The table contains 19 crystals that contain aluminium together with their minimum direct gap and effective electron mass, which were calculated with PBE+D3 in CP2K. Before these calculations, all structures had been relaxed with PBEsol.

| crystal | structure | minimum direct gap (eV) | electron mass (mₑ) |
|---|---|---|---|
| AlGaIn2S6 | P-6m2 | 0.4 | 0.10 |
| AlGa4As5 | Imm2 | 0.6 | 0.04 |
| Al2Ga2B3As7 | I-4m2 | 0.7 | 0.29 |
| Al5SbAs3P | R3m | 0.7 | 0.33 |
| AlIn4N5 | C2/m | 0.8 | 0.11 |
| AlGaSe3 | Cm | 0.9 | 0.18 |
| AlIn5P6 | Cm | 1.0 | 0.08 |
| Al3GaIn3P7 | R3m | 1.0 | 0.15 |
| AlInCdO4 | R3m | 1.2 | 0.23 |
| AlGaS3 | Cm | 1.3 | 0.57 |
| AlInCu2O4 | P-3m1 | 1.4 | 0.55 |
| Al5In2P7 | I-4m2 | 1.5 | 0.37 |
| Al3GaIn2N6 | Cm | 1.7 | 0.21 |
| Al5As4P | R3m | 2.1 | 0.33 |
| Al2GaInN4 | P4/mmm | 2.3 | 0.27 |
| GaAl3N4 | P-43m | 3.5 | 0.43 |
| Mg2AlTlCl8 | Cmmm | 3.6 | 0.64 |
| AlGaB2N4 | Cm | 4.0 | 0.70 |
| AlN | wurtzite | 4.1 | 0.30 |

Crystals with a larger effective electron mass tended to have a larger minimum direct gap as well. AlGaS3 and AlN went against this. With 0.57 mₑ, AlGaS3 had a larger effective electron mass than AlN, which had 0.30 mₑ. Even so, the minimum direct gap of AlGaS3, 1.3 eV, was smaller than that of AlN, 4.1 eV. AlGaB2N4 came out with the largest effective electron mass, 0.70 mₑ, and AlGa4As5 with the smallest effective electron mass, 0.04 mₑ.